For 13 crystals that contain hafnium, the c-axis Drude plasma energy and electron mean free path at 300 K were calculated with r2SCAN using the unnamed code. The results are tabulated below.

| crystal | structure | c-axis Drude plasma energy (eV) | electron mean free path at 300 K (nm) |
|---|---|---|---|
| Hf2Al3Ni | R-3m | 4.27 | 5.40 |
| Hf2C | CdI2 type | 2.93 | 6.08 |
| HfS | NiAs type | 3.93 | 8.04 |
| HfTiSi | P4/nmm | 2.97 | 3.73 |
| Hf3N2 | R-3m | 4.27 | 7.34 |
| Hf2InC | R3m | 1.41 | 19.88 |
| Hf3C2N | I4/mmm | 5.64 | 11.75 |
| Hf2InC | R-3m | 2.21 | 16.38 |
| Hf2Al3Ir | R-3m | 4.43 | 6.89 |
| Hf3C2N | P-3m1 | 4.27 | 16.34 |
| ScHfSn | P4/nmm | 1.63 | 6.90 |
| HfH2 | I4/mmm | 4.08 | 15.63 |
| Hf2Si | I4/mcm | 4.74 | 10.26 |

The c-axis Drude plasma energy ranged from 1.41 eV for Hf2InC (R3m) up to 5.64 eV for Hf3C2N (I4/mmm). No clear relation between the c-axis Drude plasma energy and the electron mean free path at 300 K was seen in this table. The 3 crystals that contain nitrogen had a mean c-axis Drude plasma energy of 4.73 eV. The others had a mean of 3.26 eV.